# Computed maximum zone-centre phonon frequency without LO shift, mean nearest-neighbour distance and density of crystals of space group P4/mmm

For 13 crystals of space group P4/mmm, the table gives the maximum zone-centre phonon frequency without LO shift, mean nearest-neighbour distance and density that UPET 0.3.1 yields at the PET-OMat-S level.

```
crystal    max. phonon at Γ, no LO shift (cm⁻¹)  mean nearest-neighbour distance (Å)  density (g/cm³)
ZrCrN2                                    527.2                               2.1983             6.52
AuHg2                                     113.7                               2.9424            12.83
Al5Fe3                                    432.8                               2.4558             5.01
TaVFe2                                    289.9                               2.5009            11.04
VMn5Co4                                   295.6                               2.4783             7.93
Pd2SiGe                                   280.8                               2.6487             8.47
Al2Rh                                     360.8                               2.5492             5.12
AlFeBi2O6                                 716.2                               2.0506             8.93
Mn6AlNiC2                                 731.8                               2.0563             6.64
Li2InPTe                                  432.4                               2.6069             4.35
ScAlN2                                    630.0                               2.1664             4.06
BaEuHf2O6                                 786.6                               2.2527             8.53
Mn6GePb                                   279.3                               2.5746             9.60
```

Where the maximum zone-centre phonon frequency without LO shift is higher, the mean nearest-neighbour distance is usually smaller. One exception involves Li2InPTe and TaVFe2. The maximum zone-centre phonon frequency without LO shift of Li2InPTe is higher (432.4 cm⁻¹ against 289.9 cm⁻¹), but its mean nearest-neighbour distance is larger (2.6069 Å against 2.5009 Å). Splitting the table, we find a mean maximum zone-centre phonon frequency without LO shift of 574.3 cm⁻¹ for the 5 crystals that contain aluminium and of 375.7 cm⁻¹ for all others.